**Calculated volume per atom and density for elemental crystals**

Unnamed-code calculations at the PBE level gave the volume per atom and density of the 13 elemental crystals listed here.

```
crystal	structure	volume per atom (Å³)	density (g/cm³)
Cs	P4/mmm	127.95	1.7
Te	I4/mmm	40.01	5.3
Sb	Im-3m	35.18	5.7
P	C2/m	34.48	1.5
Ge	Cccm	26.31	4.6
As	Cmm2	25.37	4.9
Mg	P2_1/m	23.24	1.7
Ti	diamond	22.90	3.5
P	P2_1/c	21.29	2.4
Ge	P-4n2	20.69	5.8
Si	P4_122	19.68	2.4
W	Pbcm	16.59	18.4
Be	R32	8.20	1.8
```

The volume per atom is largest for Cs (127.95 Å³) and smallest for Be (8.20 Å³). There is no evident relation between density and volume per atom in these data. For mass in u and volume per atom in Å³, density in g/cm³ is 1.6605 times the mean atomic mass divided by the volume per atom.